## Band gap, elastic constant C33 and shear modulus of crystals of three elements

The following table gives calculated band gap, elastic constant C33 and shear modulus for 8 crystals of three elements. The calculations used PBE and were carried out with the unnamed code.

```
crystal           band gap (eV)  C33 (GPa)  shear modulus (GPa)
LaSiGe (I-4m2)            0.000      101.2                 25.0
InRuSn4 (I4/mcm)          0.000      107.6                 20.6
CdHgS2 (P-4m2)            0.223       63.4                 16.6
Cd2SeS (P4/mmm)           0.000      110.2                 30.7
TiAlCu2 (P4mm)            0.000      128.9                 41.3
TaPO5 (P4/nmm)            3.915      130.7                 66.1
Al4CoAg (R-3m)            0.000      122.4                 33.0
ZnSnP2 (I-42d)            0.682      101.6                 39.0
```

The shear modulus ranges from 16.6 GPa for CdHgS2 to 66.1 GPa for TaPO5. As a tendency, the elastic constant C33 is higher for crystals whose shear modulus is higher. One case that departs from this is ZnSnP2, whose shear modulus of 39.0 GPa exceeds the 30.7 GPa of Cd2SeS, while its elastic constant C33 of 101.6 GPa is lower than the 110.2 GPa of Cd2SeS.